Calculations with PBE in VASP gave the gap between filled and empty levels, outward shift of the neighbours, defect formation energy and maximum shift of a host atom shown below for 13 point defects in crystals that contain gallium.

| crystal | crystal structure | defect | gap between filled and empty levels (eV) | mean outward shift of neighbours (Å) | defect formation energy (eV) | max. shift of a host atom (Å) |
|---|---|---|---|---|---|---|
| Al3Ga2Sb5 | Cm | Al-on-Ga antisite (site 2 of 2), cell of 30 atoms | 0.680 | 0.00 | −0.025 | 0.0 |
| Ga3AlN4 | P3m1 | Ga-on-Al antisite, cell of 32 atoms | 2.094 | 0.05 | 1.839 | 0.1 |
| GaAlN2 | P3m1 | Al-on-Ga antisite (site 1 of 3), cell of 48 atoms | 2.678 | −0.05 | −1.905 | 0.1 |
| Ga4InP5 | Imm2 | In-on-Ga antisite (site 2 of 2), cell of 30 atoms | 1.208 | 0.14 | 0.498 | 0.1 |
| Al2Ga3InP6 | Pm | In-on-Al antisite (site 1 of 2), cell of 24 atoms | 1.449 | 0.15 | 0.941 | 0.2 |
| Ga2In3Sb2P3 | R3m | Ga-on-In antisite (next to 4 Sb), cell of 30 atoms | 0.087 | −0.13 | −0.382 | 0.2 |
| Sc4GaInN6 | C2/m | Sc vacancy (site 1 of 2), cell of 23 atoms | 0.000 | 0.15 | 8.593 | 0.2 |
| Ga3NO3 | R-3m | Ga vacancy (next to 6 O), cell of 27 atoms | 0.000 | 0.16 | 7.149 | 0.2 |
| AlGa4P5 | Imm2 | P vacancy (next to 2 Al and 2 Ga), cell of 29 atoms | 0.000 | −0.20 | 3.793 | 0.2 |
| Al2Ga2GeO8 | Cm | Al vacancy (6-fold site), cell of 25 atoms | 0.066 | 0.20 | 12.209 | 0.3 |
| Al2Ga3InP3N3 | P31m | P vacancy (next to 1 Al and 3 Ga), cell of 35 atoms | 0.000 | −0.09 | 1.240 | 0.4 |
| Ga5InP6 | Cm | P vacancy (site 5 of 6), cell of 23 atoms | 0.000 | −0.17 | 2.198 | 0.6 |
| ZnGa2Te4 | I-4 | Ga vacancy (site 2 of 2), cell of 34 atoms | 0.196 | −0.49 | 2.015 | 0.9 |

Most crystals with a larger gap between filled and empty levels show a lower defect formation energy. Compare the Ga-on-Al antisite in Ga3AlN4 and the Ga-on-In antisite in Ga2In3Sb2P3. The gap between filled and empty levels is 2.094 eV for the Ga-on-Al antisite in Ga3AlN4 and 0.087 eV for the Ga-on-In antisite in Ga2In3Sb2P3, and the defect formation energy is 1.839 eV for the Ga-on-Al antisite in Ga3AlN4 and −0.382 eV for the Ga-on-In antisite in Ga2In3Sb2P3. The crystal with the larger gap between filled and empty levels thus has the higher defect formation energy, against the tendency.

Each defect is neutral, and its energy is taken with respect to the pure elements as the source or sink of atoms.